Results for crystals of space group R3m: Fermi velocity and density of states near the Fermi level

In this round I calculated Fermi velocity and density of states near the Fermi level for 7 crystals of space group R3m using VASP with r2SCAN, and I list the values here. Before these calculations, the structures had been relaxed with PBEsol. The column of mean atomic mass is derived from the formula of each crystal rather than calculated.

| crystal | mean atomic mass (u) | mean Fermi velocity (×10⁵ m/s) | DOS within 0.2 eV of the Fermi level (states/eV per atom) |
|---|---|---|---|
| NiPtTe2 | 127.2 | 7.3 | 0.474 |
| InAuP2 | 93.4 | 6.5 | 0.520 |
| Co2NiAg | 71.1 | 3.5 | 0.843 |
| VGaGe2 | 66.5 | 4.4 | 0.680 |
| TiTaCN | 63.7 | 7.0 | 0.317 |
| HfTiCN | 63.1 | 6.9 | 0.285 |
| VAlGe2 | 55.8 | 4.6 | 0.697 |

Broadly, a crystal with a higher Fermi velocity has a lower density of states near the Fermi level in these results. The trend does not hold for NiPtTe2 and HfTiCN. Although the Fermi velocity of NiPtTe2 is higher (7.3 ×10⁵ m/s compared with 6.9 ×10⁵ m/s), its density of states near the Fermi level of 0.474 states/eV per atom is higher than the 0.285 states/eV per atom of HfTiCN. I find the highest Fermi velocity for NiPtTe2, at 7.3 ×10⁵ m/s, and the lowest Fermi velocity for Co2NiAg, at 3.5 ×10⁵ m/s.